### Computed band gap and Poisson's ratio for a set of crystals that contain aluminium

Each of the 9 crystals that contain aluminium in the table has its band gap and Poisson's ratio from a calculation with r2SCAN, run in VASP.

| crystal | band gap (eV) | Poisson's ratio |
|---|---|---|
| AlIn3O4 (Amm2) | 1.762 | 0.37 |
| AlInO2 (I4mm) | 2.917 | 0.34 |
| AlGaCu2O4 (P-3m1) | 1.705 | 0.32 |
| AlIn3Sb2P2 (Amm2) | 0.392 | 0.28 |
| AlIn3P4 (P-43m) | 1.703 | 0.28 |
| AlIn4Sb5 (I-4m2) | 0.364 | 0.28 |
| Al4Rh3Ru (Im-3m) | 0.000 | 0.26 |
| Al2Ru (Fddd) | 0.174 | 0.24 |
| Sc2AlN3 (I4/mmm) | 0.669 | 0.19 |

Of all entries, AlIn3O4 shows the highest Poisson's ratio and Sc2AlN3 the lowest Poisson's ratio. In general, the band gap is larger where the Poisson's ratio is higher, though not in every case. AlIn4Sb5 and Sc2AlN3 go against the tendency. With 0.28 against 0.19, the Poisson's ratio of AlIn4Sb5 is higher, while its band gap, 0.364 eV, is smaller than that of Sc2AlN3, 0.669 eV.